For 7 crystals of space group P-3m1, the net spin moment per atom and density of states near the Fermi level were computed with LDA in CP2K. The table shows them. The mean atomic masses are taken from the formulas and were not calculated.

```
crystal,mean atomic mass (u),net moment per atom (μB),DOS within 0.2 eV of the Fermi level (states/eV per atom)
MnZnTe2,94,1.2,0.467
CrTe2,102,0.8,0.502
V2Ge2Te5,98,0.5,0.821
MnMoP2,53,0.4,0.468
Al2Co,38,0.1,0.582
VTeS,70,0.0,0.638
TiAl2PbO6,41,0.0,0.371
```

As a tendency, a larger net spin moment per atom goes with a higher mean atomic mass. Compare Al2Co with VTeS: net spin moment per atom 0.1 μB against 0.0 μB, mean atomic mass 38 u against 70 u. The net spin moment per atom of Al2Co is larger, and still its mean atomic mass is lower. The 4 crystals that contain tellurium have a mean net spin moment per atom of 0.6 μB. For the others the mean is 0.2 μB.